Crystals that contain selenium: Poisson's ratio and lattice thermal conductivity at 300 K

The Poisson's ratio and lattice thermal conductivity at 300 K below were calculated for 9 crystals that contain selenium with PBEsol, using VASP 6.6.1. The mean atomic mass is derived from the formula alone.

```
crystal    structure  Poisson's ratio  lattice thermal conductivity at 300 K (W/(m K))  mean atomic mass (u)
ZnCdTeSe        Pmm2            0.335                                                6                 96.09
Cd2HgSeS2      I-4m2            0.372                                                2                 94.75
Zn2HgSe2S       Imm2            0.335                                                3                 86.89
FeSeS           P2/m            0.198                                               27                 55.63
Zn2BeSe2S       Imm2            0.291                                               15                 54.96
K6SeS2        I4/mmm            0.286                                                2                 41.96
Na4SeS          Pmmn            0.249                                                3                 33.83
Na6SeS2       I4/mmm            0.242                                                3                 31.23
Li4SeS        P4/mmm            0.192                                                8                 23.13
```

The Poisson's ratio is highest for Cd2HgSeS2, at 0.372, and lowest for Li4SeS, at 0.192. As mean atomic mass rises, Poisson's ratio mostly rises too. FeSeS and K6SeS2 break the pattern. The mean atomic mass of FeSeS is higher (55.63 u against 41.96 u), but its Poisson's ratio is lower (0.198 against 0.286).